For 11 aluminium-doped crystals, change in volume per atom and distance to the site's neighbours were calculated with PET-OMAD-S in UPET. The table sums up what came out.

\begin{tabular}{lrrrr}
\hline
crystal & crystal structure & defect & change in volume (\%) & mean distance to neighbours (Å) \\
\hline
LaHg & P4/mmm & Al-doped, +3\% biaxial strain in the (001) plane, cell of 32 atoms & -0.6 & 3.515 \\
ZnTe & zinc blende & Al-doped, cell of 32 atoms & 0.4 & 2.639 \\
Pb2SeS & R-3m & Al-doped, cell of 28 atoms & -2.4 & 2.571 \\
BaCu2As2 & I4/mmm & Al-doped, cell of 25 atoms & 2.4 & 2.495 \\
MgZnO2 & P3m1 & Al-doped, cell of 36 atoms & -0.1 & 1.806 \\
HfC & zinc blende & Al-doped, cell of 32 atoms & -1.3 & 2.076 \\
GaP & zinc blende & Al-doped, cell of 32 atoms & 0.1 & 2.364 \\
CoNiSi4 & R-3m & Al-doped, cell of 24 atoms & 0.8 & 2.533 \\
HgPd & P4/mmm & Al-doped, cell of 32 atoms & -0.9 & 2.811 \\
Cd3Se2S & P-3m1 & Al-doped, cell of 24 atoms & -1.4 & 2.638 \\
Si3Ge & P3m1 & Al-doped, cell of 36 atoms & 0.8 & 2.431 \\
\hline
\end{tabular}

There is no obvious pattern connecting change in volume per atom with distance to the site's neighbours in the table. The largest change in volume per atom in the table belongs to Al-doped BaCu2As2, at 2.4 %, and the smallest to Al-doped Pb2SeS, at -2.4 %.